# Table of density, minimum direct gap and volume per atom for crystals of space group P3m1

Calculated with LAK in VASP, the density, minimum direct gap and volume per atom of 15 crystals of space group P3m1 are collected in the table below. The column for mean atomic mass is derived from the formula alone.

```
crystal,density (g/cm³),minimum direct gap (eV),mean atomic mass (u),volume per atom (Å³)
Si2Sn,3.79,0.5,58.29,25.540
ScGaN2,4.44,2.8,35.67,13.340
Y3Al2BN6,4.14,2.3,34.63,13.894
Al2GaN3,4.20,3.8,27.62,10.910
AlGaIn2P4,3.93,1.5,56.28,23.761
BaTiSe3,4.95,0.8,84.42,28.310
Cd2SeS,4.90,1.4,83.96,28.448
Pb2TeSe,6.00,1.7,155.24,42.996
Zn2Hg2SeS3,5.95,0.7,88.39,24.672
MgZnO2,4.18,2.5,30.42,12.089
GaAlAs2,4.31,1.6,61.64,23.746
ScGaInN3,6.59,2.4,45.25,11.406
AlIn2AsP2,4.25,1.3,65.58,25.619
CaMg2BiP,4.19,1.1,65.73,26.059
Zn3HgSe2S2,5.41,1.4,77.35,23.720
```

Volume per atom and minimum direct gap tend to move in opposite directions here: a larger minimum direct gap mostly comes with a smaller volume per atom. Compared with Zn2Hg2SeS3, Pb2TeSe has the larger minimum direct gap (1.7 eV against 0.7 eV), yet its volume per atom, at 42.996 Å³ against 24.672 Å³, is larger.